Calculations with HSE06 in VASP gave the effective electron mass and elastic constant C12 of 9 crystals with the half-Heusler structure, which are collected in the table.

| crystal | electron mass (mₑ) | C12 (GPa) |
|---|---|---|
| TiIrSb | 0.633 | 125.7 |
| ZrIrSb | 0.403 | 117.0 |
| NbRuBi | 0.316 | 126.6 |
| HfIrSb | 0.300 | 124.4 |
| NbRuAs | 0.295 | 166.9 |
| TaIrSn | 0.294 | 150.3 |
| NbRuP | 0.284 | 184.2 |
| TaIrGe | 0.283 | 174.8 |
| TaIrSi | 0.269 | 187.2 |

As a tendency, the crystals whose effective electron mass is larger show a lower elastic constant C12. TiIrSb and ZrIrSb do not follow the tendency. The effective electron mass is 0.633 mₑ for TiIrSb and 0.403 mₑ for ZrIrSb, so larger for TiIrSb, while the elastic constant C12 of TiIrSb (125.7 GPa) is higher than that of ZrIrSb (117.0 GPa). Along TiIrSb 0.633 mₑ, ZrIrSb 0.403 mₑ, HfIrSb 0.300 mₑ, where a single element moves down its group, the effective electron mass decreases from each member to the next.